A table of 15 crystals of space group P4/mmm is given below, with the heat capacity at 300 K, entropy at 298 K, mean nearest-neighbour distance and linear thermal expansion coefficient at 300 K of each. These quantities were computed with PET-OMAD-S, and UPET was used for the calculations.

```
crystal  isobaric heat capacity at 300 K (J/(K·mol of atoms))  entropy at 298 K (J/(K·mol of atoms))  mean nearest-neighbour distance (Å)  linear thermal expansion at 300 K (×10⁻⁶/K)
CaCdF4                                                  23.00                                  25.95                                2.341                                           19
La2PS                                                   24.33                                  35.69                                2.948                                           14
LaSn2Pb                                                 25.14                                  51.78                                3.381                                           15
CsRbF2                                                  25.98                                  44.58                                2.894                                           41
TiTaCN                                                  18.56                                  19.02                                2.158                                            4
Hf3TiN4                                                 19.63                                  20.92                                2.175                                            7
Ca2TeS                                                  24.86                                  36.75                                2.998                                           23
AgIr3                                                   24.17                                  34.73                                2.679                                            7
LaYS2                                                   23.41                                  32.32                                2.822                                            8
Ca2SeS                                                  23.99                                  31.97                                2.876                                           15
Hg2Pd                                                   24.92                                  49.99                                2.768                                           13
ZrInN2                                                  21.46                                  23.13                                2.294                                           11
Y2BiAs                                                  24.76                                  39.91                                3.004                                           15
SrPbF4                                                  24.24                                  32.74                                2.511                                           22
PtRh                                                    24.29                                  34.11                                2.717                                            9
```

- The smallest mean nearest-neighbour distance in this set, 2.158 Å, belongs to TiTaCN, and the largest mean nearest-neighbour distance, 3.381 Å, belongs to LaSn2Pb.
- As a rule, crystals with a higher entropy at 298 K are seen to have a larger mean nearest-neighbour distance as well, although there are exceptions.
- The trend does not hold everywhere. Compared with Ca2SeS, AgIr3 has a higher entropy at 298 K (34.73 J/(K·mol of atoms) against 31.97 J/(K·mol of atoms)), but its mean nearest-neighbour distance is smaller (2.679 Å against 2.876 Å).
- A second case of this kind is given by Hg2Pd and La2PS. The entropy at 298 K is 49.99 J/(K·mol of atoms) for Hg2Pd and 35.69 J/(K·mol of atoms) for La2PS, so it is higher for Hg2Pd. The mean nearest-neighbour distance, however, is 2.768 Å for Hg2Pd and 2.948 Å for La2PS, which means that it is smaller for Hg2Pd.